Computed minimum optical phonon frequency and volume per atom of crystals that contain caesium

The values of minimum optical phonon frequency and volume per atom in the table come from PET-OMAD-S calculations in UPET on 11 crystals that contain caesium.

```
crystal    structure  min. optical phonon at Γ (cm⁻¹)  volume per atom (Å³)
CsBrO3           R3m                               68                  19.7
Cs2PdF6        Fm-3m                               60                  20.1
Cs2PdCl6       Fm-3m                               49                  29.2
Cs2PtCl4      P4/mmm                               53                  35.7
Cs2BrCl       P4/mmm                               38                  35.8
CsCuICl       P4/mmm                             -132                  37.7
CsAsBr4         Cmmm                              -82                  39.6
Cs2HfI6        Fm-3m                               15                  42.2
CsAgPb2I6     P4/mmm                              -63                  46.5
Cs3LaBr6       Fm-3m                              -38                  48.4
CsBaI2Cl        Pmmm                              -49                  48.6
```

Where the volume per atom is larger, the minimum optical phonon frequency is usually lower. An exception is Cs3LaBr6, whose volume per atom of 48.4 Å³ is larger than that of CsCuICl (37.7 Å³), while its minimum optical phonon frequency, -38 cm⁻¹, is higher than that of CsCuICl, -132 cm⁻¹. The table places CsBrO3 at the top in minimum optical phonon frequency, with 68 cm⁻¹, and CsCuICl at the bottom, with -132 cm⁻¹. We report imaginary phonon frequencies as negative values in the table. Any such value means that the structure is not stable in this form.